## Calculated layer spacing and ionisation energy for sheets that contain lead

Calculations with rev-vdW-DF2 in Quantum ESPRESSO were carried out for 12 sheets that contain lead, and the resulting layer spacing and ionisation energy are tabulated below.

| crystal | form | layer spacing (Å) | ionisation energy (eV) |
|---|---|---|---|
| SnPbI6 | 2 layers | 6.653 | 6.22 |
| PbBr2 | turned 180°, Br over a deeper Br | 6.356 | 7.16 |
| GePbPBr | 2 layers | 11.543 | 5.40 |
| PbBrF | 2 layers | 7.879 | 7.24 |
| PbPTe3 | 2 layers | 7.174 | 5.25 |
| GePbS3 | 2 layers | 7.005 | 6.07 |
| PbCl2 | parallel, Cl over Cl | 6.718 | 7.55 |
| AgPb4ClO4 | 2 layers | 6.298 | 5.81 |
| PbBi2Te4 | parallel, Te over Te | 15.277 | 5.43 |
| BaSn2PbF8 | 2 layers | 6.941 | 6.07 |
| SnPbBr4 | 2 layers | 6.401 | 6.63 |
| PbSe | 3 layers | 6.016 | 4.65 |

PbBi2Te4 has the largest layer spacing of the table, 15.277 Å, and PbSe the smallest, 6.016 Å. Sorting by the layer spacing does not bring the ionisation energy into any recognisable order. A similar layer spacing does not imply a similar ionisation energy: SnPbI6 and PbCl2 have 6.653 Å and 6.718 Å but 6.22 eV and 7.55 eV.